Films with (100) faces, calculated ionisation energy, electron affinity and minimum direct gap

Given below: ionisation energy, electron affinity and minimum direct gap of 13 films with (100) faces. All values were calculated with PBE+D3(BJ), using CP2K 2026.2. Structural relaxation was done separately, with PBE.

```
crystal         crystal structure    film  ionisation energy (eV)  electron affinity (eV)  minimum direct gap (eV)
Ga2O3(100)                   C2/m  18.2 Å                    7.15                    5.21                      1.9
CsLiTeO4(100)                 I-4  15.1 Å                    6.70                    4.08                      2.6
Ag2IBr(100)                P4/nmm   8.6 Å                    5.75                    4.24                      1.5
ZnGeN2(100)                Pna2_1  11.0 Å                    5.53                    4.48                      1.0
Bi2Se3(100)                  Pnma   5.8 Å                    5.50                    4.48                      1.3
GaInN2(100)                Pmn2_1  10.2 Å                    5.50                    4.73                      0.8
Al2GaAsN2(100)               P2_1  15.5 Å                    5.38                    3.74                      1.9
Al2InAs2P(100)               Imm2   8.2 Å                    5.37                    4.12                      1.6
LaLuO3(100)                  Pnma   9.0 Å                    5.22                    2.22                      3.0
Na4AgCl5(100)                Immm   6.0 Å                    4.98                    3.51                      1.6
AlIn4P5(100)                  I-4   9.3 Å                    4.38                    3.32                      1.1
LaCuSO(100)                P4/nmm   8.0 Å                    3.97                    2.23                      1.9
BaCdSbF(100)               P4/nmm   7.0 Å                    3.20                    2.73                      0.5
```

Crystals with a larger electron affinity mostly have a higher ionisation energy as well. Counterexample: Bi2Se3(100) and CsLiTeO4(100). Electron affinity: 4.48 eV and 4.08 eV. Ionisation energy: 5.50 eV and 6.70 eV. So Bi2Se3(100) has the larger electron affinity and yet the lower ionisation energy.

Electron affinity: maximum 5.21 eV (Ga2O3(100)), minimum 2.22 eV (LaLuO3(100)). The 3 crystals that contain gallium have a mean electron affinity of 4.56 eV, the others one of 3.54 eV.